Worked example: maximum atomic spin moments of crystals that contain oxygen

Using SCAN+rVV10 as implemented in VASP 6.6.1, the maximum atomic spin moments were calculated for 14 crystals that contain oxygen. The results are shown below. Before these calculations, the structures were relaxed with a different method, r2SCAN. No calculation is needed for the mean atomic mass, which is determined by the formula alone.

```
crystal                   mean atomic mass (u)  max. spin moment of an atom (μB)
La2MoO2 (I4/mmm)                         81.15                             3.403
Sr3Mn2O5 (Immm)                          45.27                             3.356
V2O3 (R-3c)                              29.98                             1.889
MoO2 (rutile)                            42.65                             1.855
Ba6Ni5O15 (R32)                          52.21                             1.647
Lu2WMoO8 (Immm)                          63.14                             1.615
Mo3PbO8 (Immm)                           51.92                             1.518
AlNi2Cu3O6 (C2/m)                        35.92                             1.194
NiCuO2 (R-3m)                            38.56                             1.147
BaVO3 (cubic perovskite)                 47.25                             1.064
Ba2SrV3O9 (P-3m1)                        43.94                             1.050
LuMoO4 (Cmmm)                            55.82                             0.894
ZnGa2In2CuO8 (Pm)                        44.71                             0.710
Sr3Ni2O5 (Immm)                          46.02                             0.012
```

Knowing the mean atomic mass of a crystal here tells us little about its maximum atomic spin moment. Of the crystals in the table, La2MoO2 has the largest maximum atomic spin moment, 3.403 μB, and Sr3Ni2O5 the smallest, 0.012 μB. An almost equal mean atomic mass does not guarantee a similar maximum atomic spin moment. Sr3Mn2O5 and ZnGa2In2CuO8 have mean atomic masses of 45.27 u and 44.71 u, yet maximum atomic spin moments of 3.356 μB and 0.710 μB. The calculations say nothing about whether each of these crystals can be made. Some of them exist only on paper so far.